Using CP2K at the PBE+D4 level, we have calculated the maximum gap near the Fermi level and change in volume per atom of 7 point defects in crystals that contain sulfur, and the table below sets them side by side.

| crystal | crystal structure | defect | max. gap near the Fermi level (eV) | change in volume (%) |
|---|---|---|---|---|
| LiGaS2 | R3m | 7.14% Br | 0.588 | 4.64 |
| Zn3Cd2SeS4 | R3m | Br-doped, cell of 30 atoms | 0.500 | 3.28 |
| Cd4TeS3 | P-43m | Br-doped, cell of 32 atoms | 0.685 | 2.46 |
| Sr4Se3S | R-3m | I-doped, cell of 32 atoms | 2.498 | 1.40 |
| SbSBr | Pnma | Se-doped, cell of 24 atoms | 1.523 | 1.14 |
| Cd4SeS3 | P3m1 | 6.25% In | 0.508 | 1.13 |
| Cd4TeSe2S | Pmm2 | 25% P | 0.431 | -1.83 |

The maximum gap near the Fermi level is largest for I-doped Sr4Se3S, where it reaches 2.498 eV, and smallest for Cd4TeSe2S with 25% P, where it comes to 0.431 eV. Within this set of crystals, the change in volume per atom and the maximum gap near the Fermi level vary without any clear connection between them.